This section turns to 12 crystals of space group P6_3mc, whose minimum direct gaps were computed with LDA as implemented in Quantum ESPRESSO and are listed in the table that follows. The crystal structures used in these calculations had previously been relaxed with PBEsol. The column of mean atomic masses stands apart from the rest, as these values follow from the formula rather than from the calculations.

| crystal | mean atomic mass (u) | minimum direct gap (eV) |
|---|---|---|
| ZrSiC2 | 36 | 0.83 |
| CdS | 72 | 0.85 |
| TiSiC2 | 25 | 0.97 |
| HfSiC2 | 58 | 1.05 |
| BaNiO3 | 49 | 1.18 |
| Zn3SeS2 | 57 | 1.43 |
| ZnS | 49 | 1.99 |
| SnSiO4 | 35 | 2.90 |
| SiC | 20 | 3.08 |
| SiGeO4 | 27 | 3.92 |
| TiSiO4 | 23 | 4.07 |
| SiCO4 | 17 | 5.53 |

The mean atomic mass and the minimum direct gap tend to run in opposite directions here: a higher mean atomic mass usually goes together with a smaller minimum direct gap. ZnS runs against this tendency: its mean atomic mass of 49 u is higher than that of TiSiC2 (25 u), yet its minimum direct gap, 1.99 eV, is larger than the 0.97 eV found for TiSiC2. Another case runs against the trend. Although the mean atomic mass of HfSiC2 is higher than that of ZrSiC2 (58 u versus 36 u), the minimum direct gap of HfSiC2 is larger, at 1.05 eV compared with 0.83 eV. The series TiSiC2 0.97 eV, ZrSiC2 0.83 eV, HfSiC2 1.05 eV replaces one element by its heavier counterparts in the same group, but the minimum direct gap does not change monotonically along it. Averaging the minimum direct gap separately gives 3.52 eV for the 5 crystals that contain oxygen and 1.46 eV for the rest of the table. Within this set, SiCO4 has the largest minimum direct gap, at 5.53 eV, whereas ZrSiC2 has the smallest minimum direct gap, at 0.83 eV.